This table holds calculated lattice parameter c and volume per atom for 10 crystals of space group P2_1/c that contain sulfur. The calculations used PET-MAD-S 1.6 and were run in UPET 0.3.1. The mean atomic mass needs no calculation. It is fixed by the formula.

| crystal | c (Å) | volume per atom (Å³) | mean atomic mass (u) |
|---|---|---|---|
| AgPbAsS3 | 7.598 | 23.970 | 81 |
| BaBeS4 | 7.394 | 22.010 | 46 |
| Na2ZnS2 | 6.831 | 21.160 | 35 |
| ZrS2 | 6.486 | 20.918 | 52 |
| HfS2 | 6.415 | 20.328 | 81 |
| CaBeS4 | 6.167 | 18.668 | 30 |
| RuSbS | 6.220 | 18.517 | 85 |
| IrCS4 | 5.720 | 18.094 | 55 |
| MgBeS4 | 5.851 | 16.453 | 27 |
| FeAsS | 5.713 | 14.236 | 54 |

Crystals with a larger lattice parameter c mostly have a larger volume per atom as well. An exception: RuSbS has a larger lattice parameter c than CaBeS4 (6.220 Å against 6.167 Å), yet its volume per atom of 18.517 Å³ is smaller than the 18.668 Å³ of CaBeS4.